Listed here are 6 crystals that contain selenium with their birefringence, electronic permittivity and band gap. The values were calculated with HLE16, using VASP. The calculations start from structures relaxed beforehand with r2SCAN. The mean atomic mass requires no calculation beyond the formula itself.

```
crystal,structure,mean atomic mass (u),"birefringence, extraordinary less ordinary index",electronic relative permittivity,band gap (eV)
ZnSe,zinc blende,72.18,0.000,5.12,2.620
MgSe,NiAs type,51.64,-0.024,5.42,2.948
Mg6Se5S,P-62m,47.73,-0.022,5.27,3.095
Mg3ZnSe4,P-43m,56.77,0.000,3.98,3.472
Mg6SeS5,P-62m,32.09,-0.013,4.67,3.970
BeSe,zinc blende,43.99,0.000,5.07,4.103
```

There is a general tendency for the electronic permittivity to be lower in crystals with a higher birefringence. Compared with Mg6SeS5, ZnSe has the higher birefringence (0.000 against -0.013) and yet the higher electronic permittivity (5.12 against 4.67).